This table holds outward shift of the neighbours and maximum shift of a host atom of 17 lead vacancies. None of it is measured. I calculated everything with r2SCAN in VASP 6.6.1.

```
crystal     crystal structure                                      defect  mean outward shift of neighbours (Å)  max. shift of a host atom (Å)
PbTe                rock salt                Pb vacancy, cell of 31 atoms                                 0.015                          0.041
NbPbO3       cubic perovskite                Pb vacancy, cell of 39 atoms                                 0.057                          0.057
MgPb3S4                  R-3m  Pb vacancy (site 1 of 2), cell of 31 atoms                                 0.089                          0.104
Y2Pd2Pb                P4/mbm                Pb vacancy, cell of 29 atoms                                -0.011                          0.108
Y5Pb3                P6_3/mcm                Pb vacancy, cell of 31 atoms                                -0.010                          0.111
Li2MgPb               Heusler                Pb vacancy, cell of 31 atoms                                -0.035                          0.120
Pb4Te2SeS                Pmm2  Pb vacancy (site 3 of 4), cell of 31 atoms                                -0.008                          0.136
SnPbSeS                  Pmm2                Pb vacancy, cell of 31 atoms                                -0.005                          0.141
PbCl2                fluorite                Pb vacancy, cell of 23 atoms                                 0.153                          0.153
Pb3TeSe2                 Immm  Pb vacancy (site 2 of 2), cell of 29 atoms                                 0.031                          0.180
Li3Pb                   Fm-3m                Pb vacancy, cell of 31 atoms                                 0.064                          0.213
SnPb4TeSe4                R3m  Pb vacancy (site 2 of 4), cell of 29 atoms                                 0.100                          0.264
Mg4PbAs2P2             P4/mmm                Pb vacancy, cell of 35 atoms                                 0.149                          0.301
BaPbO3                   Imma                Pb vacancy, cell of 29 atoms                                 0.114                          0.330
Ca2PbO4                  Pbam                Pb vacancy, cell of 27 atoms                                 0.262                          0.333
SnPb4S5                  Immm  Pb vacancy (site 2 of 2), cell of 29 atoms                                 0.090                          0.351
Ag5Pb2O6                P-31m                Pb vacancy, cell of 25 atoms                                 0.341                          0.353
```

Where the outward shift of the neighbours is larger, the maximum shift of a host atom is mostly larger as well. The Pb vacancy in PbTe and the Pb vacancy in Li2MgPb go against this. The Pb vacancy in PbTe has the larger outward shift of the neighbours (0.015 Å against -0.035 Å), yet its maximum shift of a host atom is smaller: 0.041 Å against 0.120 Å. I also find the Pb vacancy in MgPb3S4 and the Pb vacancy in SnPbSeS out of line. With 0.089 Å for the Pb vacancy in MgPb3S4 and -0.005 Å for the Pb vacancy in SnPbSeS, the Pb vacancy in MgPb3S4 has the larger outward shift of the neighbours. Its maximum shift of a host atom, 0.104 Å, is still smaller than that of the Pb vacancy in SnPbSeS, 0.141 Å.